### Crystals that contain lanthanum: phonon-limited resistivity at 300 K, Drude plasma energy and volume per atom

The following table gathers the phonon-limited resistivity at 300 K, Drude plasma energy and volume per atom of 16 crystals that contain lanthanum. All values come from calculations with r2SCAN, carried out in the unnamed plane-wave code.

| crystal | resistivity from phonons at 300 K (μΩ cm) | Drude plasma energy (eV) | volume per atom (Å³) |
|---|---|---|---|
| LaIn3 (Cu3Au type) | 17.56 | 5.960 | 27.072 |
| LaS (rock salt) | 18.32 | 5.822 | 25.522 |
| LaSe (rock salt) | 23.58 | 5.484 | 28.472 |
| LaSi2 (I4_1/amd) | 20.96 | 4.969 | 21.837 |
| LaGa3Pt (I4mm) | 26.85 | 4.676 | 20.053 |
| La3MgO (Pm-3m) | 26.23 | 4.361 | 26.910 |
| La3ScO (Pm-3m) | 30.28 | 4.250 | 26.946 |
| LaRh2Ge2 (I4/mmm) | 22.05 | 4.059 | 18.684 |
| LaH2 (fluorite) | 21.68 | 3.966 | 15.158 |
| La3GaO (Pm-3m) | 28.50 | 3.964 | 25.130 |
| LaGa2 (I4_1/amd) | 66.49 | 3.864 | 23.805 |
| La3ZrO (Pm-3m) | 54.42 | 3.800 | 26.399 |
| LaAlGa (P-6m2) | 42.62 | 3.784 | 24.704 |
| LaMg (CsCl type) | 60.45 | 3.594 | 31.417 |
| La2AlSi (Amm2) | 85.56 | 2.842 | 27.655 |
| La2InSi (Amm2) | 107.75 | 2.639 | 29.550 |

The table suggests that the Drude plasma energy generally runs against the phonon-limited resistivity at 300 K: crystals whose phonon-limited resistivity at 300 K is higher mostly have a Drude plasma energy that is lower. Looking closely, LaGa3Pt and LaH2 do not fit the pattern. The phonon-limited resistivity at 300 K is 26.85 μΩ cm for LaGa3Pt and 21.68 μΩ cm for LaH2, while the Drude plasma energy is 4.676 eV for LaGa3Pt and 3.966 eV for LaH2, so the Drude plasma energy of LaGa3Pt is higher. Splitting the table into the 3 crystals that contain silicon and those that do not, we find mean values of the phonon-limited resistivity at 300 K of 71.42 μΩ cm and 33.77 μΩ cm respectively.